**Calculated change in volume per atom and distance to the site's neighbours for point defects in crystals that contain oxygen**

In this exercise we look at 7 point defects in crystals that contain oxygen. Their change in volume per atom and distance to the site's neighbours were calculated with LDA, using the unnamed code, and are listed in the table.

| crystal | crystal structure | defect | change in volume (%) | mean distance to neighbours (Å) |
|---|---|---|---|---|
| Li2SiO3 | Cmc2_1 | Cd-doped, cell of 36 atoms | 5.42 | 2.302 |
| LiNbO2 | P6_3/mmc | P-doped, cell of 32 atoms | 5.36 | 2.294 |
| ZrTi2Pb3O9 | Cm | F-doped, cell of 30 atoms | 0.56 | 2.196 |
| Zr2HfTiO8 | I-4 | In-doped, cell of 48 atoms | 0.70 | 2.072 |
| MnMoO4 | P2/c | Ta-doped, cell of 24 atoms | 1.01 | 1.975 |
| IrRu3O8 | P2/m | 6.25% N | 0.16 | 1.898 |
| CaMoO4 | I4_1/a | 10% Ta | −0.16 | 1.861 |

On the whole, the distance to the site's neighbours is larger where the change in volume per atom is larger. Ta-doped MnMoO4 goes against this tendency. Its change in volume per atom is larger than that of F-doped ZrTi2Pb3O9 (1.01 % against 0.56 %), yet its distance to the site's neighbours, 1.975 Å, is smaller than the 2.196 Å of F-doped ZrTi2Pb3O9. For the distance to the site's neighbours, the extremes are Cd-doped Li2SiO3 at 2.302 Å and CaMoO4 with 10% Ta at 1.861 Å.